# Data set of lattice parameter a and effective hole mass for crystals of space group I-42m that contain tellurium

Here you will find calculated values of the lattice parameter a and effective hole mass for 15 crystals of space group I-42m that contain tellurium. The calculations were done with PBEsol in the unnamed code.

```json
[
  {"crystal": "Zn2AlAuTe4", "a (Å)": 6.138, "hole mass (mₑ)": 0.2},
  {"crystal": "Al4GeSb2Te", "a (Å)": 6.065, "hole mass (mₑ)": 0.2},
  {"crystal": "Al2CuAgTe4", "a (Å)": 6.068, "hole mass (mₑ)": 0.2},
  {"crystal": "Zn2AlAgTe4", "a (Å)": 6.166, "hole mass (mₑ)": 0.2},
  {"crystal": "Mg2ZnHgTe4", "a (Å)": 6.363, "hole mass (mₑ)": 0.2},
  {"crystal": "Zn2AlCuTe4", "a (Å)": 6.030, "hole mass (mₑ)": 0.2},
  {"crystal": "Zn4TeSe2S", "a (Å)": 5.675, "hole mass (mₑ)": 0.3},
  {"crystal": "NaZn2AlTe4", "a (Å)": 6.388, "hole mass (mₑ)": 0.3},
  {"crystal": "Mg2GaAgTe4", "a (Å)": 6.363, "hole mass (mₑ)": 0.3},
  {"crystal": "Mg2AlAuTe4", "a (Å)": 6.319, "hole mass (mₑ)": 0.3},
  {"crystal": "Mg2AlAgTe4", "a (Å)": 6.364, "hole mass (mₑ)": 0.4},
  {"crystal": "Mg2AlCuTe4", "a (Å)": 6.177, "hole mass (mₑ)": 0.4},
  {"crystal": "NaMg2AlTe4", "a (Å)": 6.753, "hole mass (mₑ)": 0.4},
  {"crystal": "K2AlInTe4", "a (Å)": 8.526, "hole mass (mₑ)": 0.6},
  {"crystal": "BaNa2SiTe4", "a (Å)": 8.017, "hole mass (mₑ)": 0.7}
]
```

The lattice parameter a ranges from 5.675 Å for Zn4TeSe2S to 8.526 Å for K2AlInTe4. The lattice parameter a and the effective hole mass tend to go together in this table: a larger lattice parameter a usually comes with a larger effective hole mass. Zn2AlAgTe4 and Zn4TeSe2S go against this tendency. The lattice parameter a of Zn2AlAgTe4 (6.166 Å) is larger than that of Zn4TeSe2S (5.675 Å), yet its effective hole mass (0.2 mₑ) is smaller than the effective hole mass of Zn4TeSe2S (0.3 mₑ). The mean lattice parameter a is 7.053 Å for the 3 crystals that contain sodium and 6.354 Å for all the others.